**Outward shift of the neighbours, gap between filled and empty levels and maximum shift of a host atom across point defects in crystals that contain magnesium**

For 7 point defects in crystals that contain magnesium the table gives outward shift of the neighbours, gap between filled and empty levels and maximum shift of a host atom, each value calculated at the PBEsol level with the unnamed code.

| crystal | crystal structure | defect | mean outward shift of neighbours (Å) | gap between filled and empty levels (eV) | max. shift of a host atom (Å) |
|---|---|---|---|---|---|
| MgZnCd2S4 | Pm | S vacancy (next to 3 Cd and 1 Mg), cell of 31 atoms | −0.14 | 2.171 | 1.11 |
| MgZnSiO4 | Imma | O vacancy (next to 1 Mg, 2 Si and 1 Zn), cell of 27 atoms | −0.12 | 2.090 | 0.70 |
| Mg2AlInP2O10 | P2_1 | O vacancy (site 7 of 10), cell of 31 atoms | 0.07 | 2.693 | 0.65 |
| MgZn4Te5 | R3m | Zn vacancy (site 3 of 4), cell of 29 atoms | −0.17 | 0.000 | 0.18 |
| Mg2ZnCdO4 | P4/mmm | Cd-on-Zn antisite, cell of 32 atoms | 0.11 | 0.296 | 0.12 |
| KMgF3 | cubic perovskite | Mg vacancy, cell of 39 atoms | 0.09 | 0.000 | 0.12 |
| Mg4Si2GeSnN8 | P1 | Ge-on-Si antisite (site 1 of 2), cell of 32 atoms | 0.10 | 2.742 | 0.11 |

Of all the crystals here, the outward shift of the neighbours is largest for the Cd-on-Zn antisite in Mg2ZnCdO4 (0.11 Å) and smallest for the Zn vacancy in MgZn4Te5 (−0.17 Å). If you sort by outward shift of the neighbours, the maximum shifts of a host atom tend to drop as you go, so a larger outward shift of the neighbours mostly goes with a smaller maximum shift of a host atom.

Compare the O vacancy in MgZnSiO4 with the Zn vacancy in MgZn4Te5. The outward shift of the neighbours is larger for the O vacancy in MgZnSiO4 (−0.12 Å against −0.17 Å), but the maximum shift of a host atom of the O vacancy in MgZnSiO4 is larger (0.70 Å against 0.18 Å). The mean outward shift of the neighbours is −0.08 Å for the 4 crystals that contain zinc and 0.09 Å for all the rest.